**Crystals of space group P-43m that contain antimony compared by lattice parameter a and band gap**

The table lists lattice parameter a and band gap for 6 crystals of space group P-43m that contain antimony, calculated at the LDA level with ABINIT. Unlike the other columns, the mean atomic mass is fixed by the formula alone.

| crystal | a (Å) | mean atomic mass (u) | band gap (eV) |
|---|---|---|---|
| In4SbP3 | 5.9799 | 84.2 | 0.00 |
| AlGa3Sb4 | 6.0608 | 90.4 | 0.34 |
| Al3GaSb4 | 6.0895 | 79.7 | 0.44 |
| In3BSb4 | 6.1318 | 105.3 | 0.00 |
| GaIn3Sb4 | 6.3482 | 112.7 | 0.00 |
| AlIn3Sb4 | 6.3578 | 107.3 | 0.15 |

Lattice parameter a and mean atomic mass tend to increase together across the table. Compared with In4SbP3, Al3GaSb4 has a larger lattice parameter a, 6.0895 Å against 5.9799 Å, but a lower mean atomic mass, 79.7 u against 84.2 u. Extremes of lattice parameter a: AlIn3Sb4 at 6.3578 Å and In4SbP3 at 5.9799 Å.